# Table of minimum direct gaps for crystals that contain chlorine

For 20 crystals that contain chlorine, minimum direct gaps were calculated with LDA using Quantum ESPRESSO. The results are listed below. Before the calculations, each structure was relaxed with PBEsol. Unlike the other columns, mean atomic mass follows from the formula alone.

```
crystal          structure  minimum direct gap (eV)  mean atomic mass (u)
LaCl3               P6_3/m                      4.0                 61.31
Cs2NaYCl6            Fm-3m                      4.9                 59.04
Cs3BrCl2             P-6m2                      4.2                 91.59
Cs2LiYCl6            Fm-3m                      4.7                 57.44
CsCl             rock salt                      4.7                 84.18
Na4BN2Cl            P4/mmm                      1.1                 20.78
Hg3PClO4             P2_13                      2.5                 81.35
Cs2PdBr3Cl            Amm2                      1.4                 92.49
Cs3Sb2Cl9             P321                      2.2                 68.66
K2PtCl6             P4/mnc                      1.7                 54.00
K4TaInCl12            R-3m                      1.7                 48.75
Li5BrCl4              Immm                      5.4                 25.64
CuCl           zinc blende                      0.5                 49.50
K2NaGaCl6            Fm-3m                      2.6                 38.36
K2PdBr3Cl             Amm2                      1.1                 65.68
Cs2TeCl6             Fm-3m                      2.7                 67.35
BaSnC2S2N2Cl2           Pm                      2.7                 44.31
Cs2KYCl6             Fm-3m                      4.9                 60.65
Na2PtCl6             Fm-3m                      1.5                 50.42
Rb3Ca2Cl7           I4/mmm                      4.8                 48.73
```

Across these crystals, minimum direct gap and mean atomic mass vary without a clear connection. Minimum direct gap is largest for Li5BrCl4 (5.4 eV) and smallest for CuCl (0.5 eV). Averaged over the 3 crystals that contain yttrium, minimum direct gap is 4.8 eV. Over the other crystals it is 2.6 eV.